The table below lists the band gaps of 10 crystals with the spinel structure that contain oxygen, as calculated with PBEsol in FLEUR. No calculation is needed for the mean atomic mass, which is determined by the formula of each crystal. The band gaps from PBEsol are, as a rule, smaller than measured band gaps.

| crystal | band gap (eV) | mean atomic mass (u) |
|---|---|---|
| AlFe2O4 | 0.0 | 28.95 |
| AlNi2O4 | 0.0 | 29.77 |
| AlCo2O4 | 0.0 | 29.83 |
| MnCr2O4 | 0.4 | 31.85 |
| Cr2NiO4 | 0.0 | 32.38 |
| MgGa2O4 | 3.3 | 32.54 |
| MnGa2O4 | 0.9 | 36.91 |
| Ga2CoO4 | 0.7 | 37.48 |
| Ga2CdO4 | 1.7 | 45.12 |
| ZnIn2O4 | 1.3 | 51.29 |

Crystals with a higher mean atomic mass are generally found to have a larger band gap as well, although the trend is not followed in every case. An exception to this is found in Ga2CoO4 and MgGa2O4. The mean atomic mass of Ga2CoO4 is higher (37.48 u against 32.54 u), yet its band gap is smaller, at 0.7 eV compared with 3.3 eV. Although the mean atomic mass is almost equal for Cr2NiO4 (32.38 u) and MgGa2O4 (32.54 u), a clear difference in band gap is found, 0.0 eV compared with 3.3 eV.